### Densities of states near the Fermi level of crystals that contain silver

GPAW 26.7.0 calculations with revPBE gave the densities of states near the Fermi level of the 11 crystals that contain silver in the table. All crystal structures had been relaxed with PBEsol before these calculations. Unlike the other columns, the mean atomic mass is fixed by the formula alone.

```
crystal            mean atomic mass (u)  DOS within 0.2 eV of the Fermi level (states/eV per atom)
Ag3Au3Sn2 (R3m)                     144                                                      0.271
AlAg2Pt2As (P4mm)                   118                                                      0.542
HfTiAg (I4mm)                       111                                                      0.491
InAg (R-3m)                         111                                                      0.334
In4CuAg (I422)                      105                                                      0.383
In2Cu3Ag3 (Pmm2)                     93                                                      0.295
CdCu2Ag (P4/mmm)                     87                                                      0.288
Cu2AgPd (P4/mmm)                     85                                                      0.284
Co2Cu3Ag (Pm)                        69                                                      0.752
TiCdAg2O4 (P-3m1)                    55                                                      0.850
LiAg2H6 (P321)                       25                                                      0.116
```

The table shows no clear relation between mean atomic mass and density of states near the Fermi level. TiCdAg2O4 has the highest density of states near the Fermi level in the table (0.850 states/eV per atom), and LiAg2H6 has the lowest density of states near the Fermi level (0.116 states/eV per atom).